The band gaps in this table come from PBE0@PBE calculations in GPAW and cover 9 crystals of three elements. I used structures that had already been relaxed with PBEsol. The mean atomic mass needs no calculation and follows directly from each formula.

```
crystal           mean atomic mass (u)  band gap (eV)
Ca2PbO4 (Pbam)                   50.19            3.4
ZrSn3O8 (I-42m)                  47.95            4.1
Si10GeSn (Pm)                    39.35            1.4
Cd2TeS (P-4m2)                   96.12            2.0
CdZnS2 (Cm)                      60.48            3.3
Mg2TeS (R3m)                     52.07            2.9
KNa3H4 (Pm-3m)                   14.01            4.7
Ca4SiGe (P4/mmm)                 43.50            1.7
ZnSnO3 (R32)                     46.42            3.7
```

Knowing the band gap of a crystal here tells you little about its mean atomic mass. Band gap ranges from 1.4 eV for Si10GeSn up to 4.7 eV for KNa3H4.